### Results for crystals that contain calcium: elastic constant C13, mean nearest-neighbour distance, density and bulk modulus

Below: elastic constant C13, mean nearest-neighbour distance, density and bulk modulus for 8 crystals that contain calcium, as calculated with rigid-ion Morse in LAMMPS 22 Jul 2025.

```json
[
  {"crystal": "Ca6Ti2ZnCoO12", "structure": "R32", "C13 (GPa)": 50.7, "mean nearest-neighbour distance (Å)": 2.0641, "density (g/cm³)": 4.057, "bulk modulus (GPa)": 114.7},
  {"crystal": "Ca4ZnO5", "structure": "I4/m", "C13 (GPa)": 52.4, "mean nearest-neighbour distance (Å)": 2.2440, "density (g/cm³)": 3.971, "bulk modulus (GPa)": 124.5},
  {"crystal": "CaLi2SiO4", "structure": "P3_121", "C13 (GPa)": 78.4, "mean nearest-neighbour distance (Å)": 1.7868, "density (g/cm³)": 2.727, "bulk modulus (GPa)": 97.0},
  {"crystal": "Ca2ZrTiO6", "structure": "P4/mmm", "C13 (GPa)": 87.5, "mean nearest-neighbour distance (Å)": 2.1139, "density (g/cm³)": 4.077, "bulk modulus (GPa)": 180.6},
  {"crystal": "CaZnO2", "structure": "R-3m", "C13 (GPa)": 95.8, "mean nearest-neighbour distance (Å)": 2.2026, "density (g/cm³)": 5.067, "bulk modulus (GPa)": 141.1},
  {"crystal": "Sr2CaTi2O7", "structure": "I4mm", "C13 (GPa)": 104.0, "mean nearest-neighbour distance (Å)": 2.0877, "density (g/cm³)": 4.596, "bulk modulus (GPa)": 142.1},
  {"crystal": "CaZn2O3", "structure": "I-4m2", "C13 (GPa)": 115.5, "mean nearest-neighbour distance (Å)": 2.0262, "density (g/cm³)": 4.459, "bulk modulus (GPa)": 119.8},
  {"crystal": "SrCaGe2O6", "structure": "P4/mmm", "C13 (GPa)": 156.3, "mean nearest-neighbour distance (Å)": 2.0405, "density (g/cm³)": 5.637, "bulk modulus (GPa)": 206.9}
]
```

Crystals with a higher elastic constant C13 mostly had a higher density as well. One case ran the other way: CaLi2SiO4, with the higher elastic constant C13 (78.4 GPa against 50.7 GPa for Ca6Ti2ZnCoO12), had a density of 2.727 g/cm³, lower than the 4.057 g/cm³ of Ca6Ti2ZnCoO12. CaZn2O3 and CaZnO2 also went against the trend. CaZn2O3 had the higher elastic constant C13 of the two (115.5 GPa against 95.8 GPa), but its density was lower, at 4.459 g/cm³ against 5.067 g/cm³ for CaZnO2.